Defect formation energy, outward shift of the neighbours and density of states near the Fermi level of niobium vacancies

Calculated defect formation energy, outward shift of the neighbours and density of states near the Fermi level for 9 niobium vacancies follow. Method: PBEsol, program: VASP 6.6.1.

| crystal | crystal structure | defect | defect formation energy (eV) | mean outward shift of neighbours (Å) | DOS within 0.4 eV of the Fermi level (states/eV per atom) |
|---|---|---|---|---|---|
| NbAlCo2 | P4/mmm | Nb vacancy, cell of 31 atoms | 2.371 | -0.11 | 0.736 |
| TaNbW2 | Pmmm | Nb vacancy, cell of 31 atoms | 3.903 | -0.07 | 0.717 |
| TiNb3Co8 | P-4m2 | Nb vacancy (next to 12 Co and 4 Nb), cell of 23 atoms | 2.434 | -0.04 | 1.415 |
| TiNbCN | R3m | Nb vacancy, cell of 27 atoms | 3.759 | 0.04 | 0.287 |
| HfNb3C4 | R-3m | Nb vacancy (site 1 of 2), cell of 31 atoms | 6.222 | 0.05 | 0.305 |
| Hf4Nb2C3N3 | Pm | Nb vacancy (next to 4 C and 2 N), cell of 23 atoms | 4.503 | 0.07 | 0.189 |
| LiNb2O4 | Pnnm | Nb vacancy, cell of 27 atoms | 4.046 | 0.11 | 0.343 |
| TaNbC2 | Pmm2 | Nb vacancy, cell of 31 atoms | 4.445 | 0.19 | 0.574 |
| TaNb5C6 | P-6 | Nb vacancy (site 2 of 4), cell of 35 atoms | 6.592 | 0.42 | 0.352 |

Of all entries, the Nb vacancy in TaNb5C6 shows the largest outward shift of the neighbours (0.42 Å) and the Nb vacancy in NbAlCo2 the smallest (-0.11 Å). In most pairs of crystals, the one with the larger outward shift of the neighbours also has the higher defect formation energy.

The Nb vacancy in LiNb2O4 and the Nb vacancy in HfNb3C4 go against this tendency. The Nb vacancy in LiNb2O4 has the larger outward shift of the neighbours (0.11 Å against 0.05 Å), yet its defect formation energy is lower: 4.046 eV against 6.222 eV. Averaged over the 5 crystals that contain carbon, outward shift of the neighbours is 0.15 Å. Over the remaining crystals it is -0.03 Å. Defects here carry no charge. Energies are given for atoms exchanged with the pure elements.